The table below gives the longitudinal speed of sound, elastic constant C33 and maximum zone-centre phonon frequency without LO shift of 10 crystals that contain lead, all calculated with MACE-MPA-0 in MACE.

| crystal | longitudinal speed of sound (km/s) | C33 (GPa) | max. phonon at Γ, no LO shift (cm⁻¹) |
|---|---|---|---|
| CuPbS2 (P4/mmm) | 3.89 | 117.68 | 258.65 |
| SrPbSe2 (R-3m) | 3.47 | 63.49 | 139.40 |
| YPbPSe (P4/mmm) | 4.07 | 133.15 | 170.41 |
| BaPb5 (P6/mmm) | 2.14 | 41.50 | 93.99 |
| CuPbO2 (P4/mmm) | 4.16 | 127.73 | 453.13 |
| ZnPbBi2O6 (R3) | 3.46 | 91.56 | 542.50 |
| SnPb2Se3 (P-3m1) | 3.16 | 60.08 | 161.62 |
| GeSnPb2 (P-4m2) | 2.36 | 37.66 | 146.28 |
| Sc2SnPbO6 (R-3) | 5.89 | 202.18 | 636.61 |
| In4SiPb (R3m) | 2.36 | 35.89 | 175.69 |

The maximum zone-centre phonon frequency without LO shift ranges from 93.99 cm⁻¹ for BaPb5 up to 636.61 cm⁻¹ for Sc2SnPbO6. The table suggests that the maximum zone-centre phonon frequency without LO shift tends to be higher in crystals whose longitudinal speed of sound is higher, at least as a rule. The trend breaks down for SrPbSe2 and In4SiPb. Although SrPbSe2 has the higher longitudinal speed of sound of the two (3.47 km/s and 2.36 km/s), its maximum zone-centre phonon frequency without LO shift is lower than that of In4SiPb (139.40 cm⁻¹ and 175.69 cm⁻¹).